## A table of refractive index, static permittivity and bulk modulus for crystals that contain germanium

We report the refractive index, static permittivity and bulk modulus of 7 crystals that contain germanium, calculated at the r2SCAN level with the unnamed plane-wave code.

```
crystal	long-wavelength refractive index	static relative permittivity	bulk modulus (GPa)
Si7GeC8 (P3m1)	2.59	10.0	223
Ge3N4 (I-43d)	2.30	11.1	206
SiGe5N8 (I-4)	2.26	10.6	219
GeO2 (Pbcn)	2.03	13.0	263
Ca2SiGeO6 (Fm-3m)	1.93	24.5	224
In2SiGeO7 (Cm)	1.84	10.0	150
SiGeO4 (C222_1)	1.57	4.6	19
```

At the two ends of the bulk modulus range sit GeO2, with 263 GPa, and SiGeO4, with 19 GPa. The bulk modulus and the static permittivity broadly rise together: where the bulk modulus is higher, the static permittivity is mostly higher.

The trend does not hold for Si7GeC8 and Ge3N4. Although Si7GeC8 has the higher bulk modulus (223 GPa versus 206 GPa), its static permittivity of 10.0 is lower than the 11.1 of Ge3N4. For Si7GeC8 and Ca2SiGeO6, the bulk modulus is almost the same (223 GPa and 224 GPa), while the static permittivity differs markedly (10.0 and 24.5).